## Crystals that contain calcium: minimum optical phonon frequency and density

SevenNet 0.13.0 calculations at the SevenNet-0 level provide the minimum optical phonon frequency and density listed here for 9 crystals that contain calcium.

| crystal | structure | min. optical phonon at Γ (cm⁻¹) | density (g/cm³) |
|---|---|---|---|
| Ca2HfSnO6 | Amm2 | −161.35 | 5.663 |
| CaRu2PbO6 | I-42m | −138.33 | 7.387 |
| CaMgFeH6 | F-43m | −344.90 | 2.723 |
| Ca2TiPbO6 | P4/mmm | −227.36 | 5.297 |
| Sr2CaMoO6 | Fm-3m | −172.24 | 4.646 |
| CaOsSeO2 | P4/mmm | −193.77 | 7.024 |
| CaReF6 | R-3m | −70.80 | 5.303 |
| Ca2ZrHfO6 | I4/m | −171.79 | 5.528 |
| Ca2AsH3O6 | P-62m | 78.66 | 3.125 |

There is no clear link between density and minimum optical phonon frequency among these crystals. The highest density in the table belongs to CaRu2PbO6 (7.387 g/cm³), the lowest to CaMgFeH6 (2.723 g/cm³). Where the table gives a negative phonon frequency, the frequency is in fact imaginary. This means the structure is not stable in this form.